Computed formation energy and density in crystals of space group P4/nmm that contain oxygen

For 8 crystals of space group P4/nmm that contain oxygen I calculated the formation energy and density with PBE, using VASP 6.6.1. The results are in the table. The mean atomic mass was derived from the formula rather than from the runs.

| crystal | formation energy (eV/atom) | mean atomic mass (u) | density (g/cm³) |
|---|---|---|---|
| CuBiTeO | −0.562 | 104.03 | 8.61 |
| Hg3SiO5 | −1.030 | 78.87 | 9.10 |
| Cd3SiO5 | −1.658 | 49.48 | 6.08 |
| CrWO6 | −1.749 | 41.48 | 4.54 |
| LaZnSbO | −1.765 | 85.51 | 6.53 |
| ReMoO6 | −1.773 | 47.27 | 5.66 |
| YZnAsO | −1.830 | 61.30 | 5.79 |
| MgZn2SiO5 | −2.115 | 29.24 | 4.45 |

- The lowest density belonged to MgZn2SiO5 (4.45 g/cm³) and the highest density to Hg3SiO5 (9.10 g/cm³).
- Crystals with a higher density mostly had a higher mean atomic mass as well.
- Hg3SiO5 and CuBiTeO did not fit this. The density of Hg3SiO5 was higher (9.10 g/cm³ against 8.61 g/cm³), but its mean atomic mass was lower, 78.87 u against 104.03 u.
- Hg3SiO5 had the lighter atoms, yet CuBiTeO was less dense. The reason was the larger volume per atom of CuBiTeO, 20.06 Å³ compared with 14.40 Å³, since density is the mean atomic mass divided by the volume per atom.

The calculations did not establish that every crystal here can be made. Several are known only on paper.